# Effective hole mass, volume per atom and formation energy across a set of crystals of three elements

The table lists effective hole mass, volume per atom and formation energy for 8 crystals of three elements, all calculated with PBE+D3(BJ) in VASP.

| crystal | structure | hole mass (mₑ) | volume per atom (Å³) | formation energy (eV/atom) |
|---|---|---|---|---|
| Sc2Zn2S5 | P-3m1 | 1.0 | 18.482 | -1.371 |
| In2TeSe | Cm | 0.2 | 32.395 | -0.362 |
| W2Se3S | P-3m1 | 0.9 | 19.225 | -0.645 |
| Al4As3P | Cm | 0.3 | 22.104 | -0.453 |
| NbGaO4 | P2/m | 1.3 | 12.504 | -2.103 |
| In2Cd2O5 | P-3m1 | 1.6 | 13.560 | -1.293 |
| ZrPtS4 | P2/c | 0.5 | 20.033 | -0.971 |
| ScSbS3 | C2/m | 1.1 | 20.810 | -1.075 |

The formation energy and the volume per atom tend to rise together: a crystal whose formation energy is higher usually has a larger volume per atom. Against the trend, the volume per atom of W2Se3S (19.225 Å³) is smaller than that of ScSbS3 (20.810 Å³), even though the formation energy of W2Se3S is higher, -0.645 eV/atom against -1.075 eV/atom. In2TeSe shows the highest formation energy here (-0.362 eV/atom), NbGaO4 the lowest (-2.103 eV/atom).